We calculate the electron affinity, minimum direct gap and ionisation energy of 11 films with (11-20) faces with r2SCAN, using GPAW 26.7.0, and collect the results in the table below.

| crystal | crystal structure | film | electron affinity (eV) | minimum direct gap (eV) | ionisation energy (eV) |
|---|---|---|---|---|---|
| LuYO3(11-20) | P3m1 | 5.5 Å | 1.413 | 2.734 | 4.0 |
| Na2PdC2(11-20) | P-3m1 | 4.5 Å | 1.762 | 1.511 | 3.2 |
| KNO3(11-20) | R3m | 5.5 Å | 2.493 | 3.922 | 6.4 |
| LiCuS(11-20) | P6_3/mmc | 9.7 Å | 3.111 | 2.720 | 5.6 |
| SiGe(11-20) | P-6m2 | 7.8 Å, H-capped | 3.144 | 2.433 | 4.9 |
| MgCdS2(11-20) | P3m1 | 4.1 Å | 3.332 | 3.378 | 6.7 |
| Zn3Te2Se(11-20) | P3m1 | 6.4 Å | 3.530 | 2.278 | 5.6 |
| AlInAs2(11-20) | P3m1 | 10.4 Å | 3.856 | 1.625 | 5.4 |
| HgCdTe2(11-20) | P3m1 | 11.5 Å | 4.105 | 1.292 | 5.4 |
| ZnHgTeSe(11-20) | P3m1 | 10.8 Å | 4.377 | 1.192 | 5.6 |
| AlSb(11-20) | wurtzite | 6.5 Å | 4.459 | 1.212 | 5.3 |

The minimum direct gap ranges from 1.192 eV for ZnHgTeSe(11-20) up to 3.922 eV for KNO3(11-20). In general, a larger electron affinity goes with a smaller minimum direct gap in this table. The tendency breaks for MgCdS2(11-20) and Na2PdC2(11-20). With 3.332 eV against 1.762 eV, the electron affinity of MgCdS2(11-20) is larger, yet its minimum direct gap (3.378 eV) is larger than that of Na2PdC2(11-20) (1.511 eV). The mean minimum direct gap is 1.587 eV for the 3 crystals that contain tellurium and 2.442 eV for the rest.